### Calculated volumes per atom of crystals that contain silicon

For 10 crystals that contain silicon, the table shows volumes per atom. These are results of r2SCAN calculations run in GPAW. Mean atomic mass is not a calculated result. It follows from the formula.

| crystal | structure | mean atomic mass (u) | volume per atom (Å³) |
|---|---|---|---|
| PdPtSi2 | Pmn2_1 | 89.42 | 15.018 |
| Pd4Si3Ge | P2_1 | 72.82 | 15.181 |
| NaSr2SiI | P4mm | 70.64 | 43.466 |
| Si4GePb | P3m1 | 65.36 | 23.462 |
| Si3Ge4Sn | Pm | 61.69 | 23.044 |
| Al3Co4SiGe4 | I-42m | 52.94 | 14.340 |
| TiNbSi4 | C2/m | 42.19 | 14.614 |
| TiSi | CsCl type | 37.98 | 14.915 |
| CuSiSN | P6_3mc | 34.42 | 19.637 |
| Si11Ge | C222 | 31.80 | 15.561 |

The volume per atom and the mean atomic mass appear unrelated across this table. The smallest volume per atom is that of Al3Co4SiGe4, 14.340 Å³. The largest is that of NaSr2SiI, 43.466 Å³. For Pd4Si3Ge and TiSi the volume per atom is nearly equal, 15.181 Å³ against 14.915 Å³, whilst the mean atomic mass is 72.82 u against 37.98 u.